Table of change in volume per atom, distance to the site's neighbours and density of states near the Fermi level for indium-doped crystals

For 9 indium-doped crystals, I calculated the change in volume per atom, distance to the site's neighbours and density of states near the Fermi level with LDA in CP2K 2026.2, and the results are in the table below.

| crystal | crystal structure | defect | change in volume (%) | mean distance to neighbours (Å) | DOS within 0.4 eV of the Fermi level (states/eV per atom) |
|---|---|---|---|---|---|
| CdSnSe2 | P4/mmm | In-doped, cell of 32 atoms | 0.6 | 2.94 | 0.20 |
| GeSn | P3m1 | In-doped, cell of 24 atoms | -0.4 | 2.71 | 0.12 |
| Si2Ge3Sn5 | R3m | In-doped, cell of 30 atoms | -0.2 | 2.70 | 0.12 |
| Si3GeSnC3 | P3m1 | In-doped, cell of 32 atoms | 0.2 | 2.63 | 0.15 |
| Si5Sn | P-3m1 | In-doped, cell of 36 atoms | 1.1 | 2.61 | 0.12 |
| Ge2Sn | P3m1 | In-doped, cell of 24 atoms | 1.7 | 2.59 | 0.14 |
| SiGe3Sn2 | P3m1 | In-doped, cell of 24 atoms | 0.0 | 2.55 | 0.14 |
| Ge4SnC | P3m1 | In-doped, cell of 24 atoms | -0.5 | 2.54 | 0.16 |
| Si3Ge2Sn | P3m1 | In-doped, cell of 24 atoms | -0.2 | 2.53 | 0.10 |

For these crystals, the density of states near the Fermi level does not follow the distance to the site's neighbours in any obvious way. A mean density of states near the Fermi level of 0.13 states/eV per atom holds for the 5 crystals that contain silicon, compared with 0.15 states/eV per atom for the others. With 2.54 Å for In-doped Ge4SnC and 2.53 Å for In-doped Si3Ge2Sn, the distance to the site's neighbours is close, but the density of states near the Fermi level comes out at 0.16 states/eV per atom and 0.10 states/eV per atom respectively.